Outward shift of the neighbours, defect formation energy and maximum shift of a host atom across cadmium vacancies in crystals that contain sulfur

The table lists the outward shift of the neighbours, defect formation energy and maximum shift of a host atom of 11 cadmium vacancies in crystals that contain sulfur, calculated with PBE in GPAW.

| crystal | crystal structure | defect | mean outward shift of neighbours (Å) | defect formation energy (eV) | max. shift of a host atom (Å) |
|---|---|---|---|---|---|
| Cd4Hg2Se5S | P3m1 | Cd vacancy (site 4 of 4), cell of 35 atoms | -0.166 | 3.11 | 0.25 |
| Cd3TeSeS | P3m1 | Cd vacancy (next to 1 S and 3 Te), cell of 23 atoms | -0.269 | 2.31 | 0.32 |
| CdZnS2 | Pm | Cd vacancy (site 3 of 3), cell of 23 atoms | -0.092 | 3.70 | 0.19 |
| ZnCd5Se5S | Pm | Cd vacancy (site 5 of 5), cell of 23 atoms | -0.109 | 3.27 | 0.17 |
| Cd4Hg2Te5S | P3m1 | Cd vacancy (site 4 of 4), cell of 35 atoms | -0.208 | 2.66 | 0.66 |
| Cd8Te6SeS | Pmm2 | Cd vacancy (next to 1 Se and 3 Te), cell of 31 atoms | -0.228 | 2.72 | 0.28 |
| Ga2CdS4 | I-4 | Cd vacancy, cell of 34 atoms | -0.172 | 3.95 | 0.19 |
| Zn3CdSe2S2 | P3m1 | Cd vacancy, cell of 31 atoms | -0.160 | 3.45 | 0.17 |
| Cd5HgTe3S3 | Pm | Cd vacancy (site 2 of 5), cell of 23 atoms | -0.319 | 2.22 | 1.23 |
| Cd4TeSe2S | Pm | Cd vacancy (site 3 of 4), cell of 31 atoms | -0.146 | 2.94 | 0.41 |
| Cd2HgSeS2 | P3m1 | Cd vacancy (next to 1 S and 3 Se), cell of 23 atoms | -0.164 | 3.27 | 0.17 |

- The table shows a tendency for the maximum shift of a host atom to decrease as the defect formation energy increases.
- Compare the Cd vacancy in CdZnS2 with the Cd vacancy in ZnCd5Se5S: the Cd vacancy in CdZnS2 has the higher defect formation energy (3.70 eV versus 3.27 eV) but the larger maximum shift of a host atom (0.19 Å versus 0.17 Å).
- We split the table: the 5 crystals that contain tellurium average 0.58 Å in maximum shift of a host atom, the others 0.19 Å.

The defect energies are for neutral defects, with atoms exchanged with the pure elements.